## Overview of the calculated minimum direct gap and ionisation energy of films with (100) faces

For 8 films with (100) faces, the minimum direct gap and ionisation energy were calculated with LAK using VASP, and the results are given in the table. The geometries used here had been obtained beforehand by relaxation with PBEsol.

<table>
<tr><th>crystal</th><th>crystal structure</th><th>film</th><th>minimum direct gap (eV)</th><th>ionisation energy (eV)</th></tr>
<tr><td>BaSrH2Cl2(100)</td><td>–</td><td>9 Å, Sr at the surface</td><td>4.6</td><td>5.909</td></tr>
<tr><td>BaCaH2Cl2(100)</td><td>–</td><td>9 Å, Ca at the surface</td><td>4.6</td><td>6.316</td></tr>
<tr><td>AlIn2P3(100)</td><td>I-4m2</td><td>8.1 Å</td><td>2.3</td><td>5.728</td></tr>
<tr><td>GaInS2(100)</td><td>Pmn2_1</td><td>3.8 Å</td><td>1.8</td><td>5.886</td></tr>
<tr><td>RbTlO(100)</td><td>P4/nmm</td><td>12.7 Å</td><td>1.2</td><td>3.655</td></tr>
<tr><td>HgGeSe2(100)</td><td>Pmn2_1</td><td>9.8 Å</td><td>0.8</td><td>5.478</td></tr>
<tr><td>Al3Sb2P(100)</td><td>Imm2</td><td>6.3 Å</td><td>0.5</td><td>5.334</td></tr>
<tr><td>Ge2Sb2Te5(100)</td><td>P-1</td><td>10.2 Å</td><td>0.4</td><td>4.389</td></tr>
</table>

The highest ionisation energy in the table is found for BaCaH2Cl2(100) (6.316 eV), and the lowest ionisation energy for RbTlO(100) (3.655 eV). In most cases, the ionisation energy is higher where the minimum direct gap is larger. Counter to the trend, RbTlO(100) shows an ionisation energy of 3.655 eV, which is lower than the 5.334 eV found for Al3Sb2P(100), even though RbTlO(100) has the larger minimum direct gap (1.2 eV against 0.5 eV).